We calculated the minimum direct gaps of 9 crystals that contain sulfur. The calculations used GLLB-SC and were run in GPAW. Before these calculations, the structures had been relaxed with PBEsol. The calculations do not give the mean atomic mass. It is derived from the formula of each crystal.

| crystal | structure | minimum direct gap (eV) | mean atomic mass (u) |
|---|---|---|---|
| FeS2 | Pa-3 | 1.545 | 40.0 |
| ZnCdSeS | Pmm2 | 2.046 | 72.2 |
| Pb2SeS | P3m1 | 2.125 | 131.4 |
| InS | Pnnm | 2.424 | 73.4 |
| ZnPbSeS | R3m | 2.566 | 95.9 |
| Mg3Zn3Se2S4 | Cm | 2.866 | 46.3 |
| SiGeS4 | I-4 | 4.240 | 38.2 |
| Sr2SeS | P4/mmm | 4.500 | 71.6 |
| HfSO | P2_13 | 5.452 | 75.5 |

The minimum direct gap ranges from 1.545 eV for FeS2 to 5.452 eV for HfSO. Across these crystals, the mean atomic mass says little about the minimum direct gap. ZnCdSeS and Sr2SeS are close in mean atomic mass, at 72.2 u and 71.6 u. In minimum direct gap they are far apart, at 2.046 eV and 4.500 eV.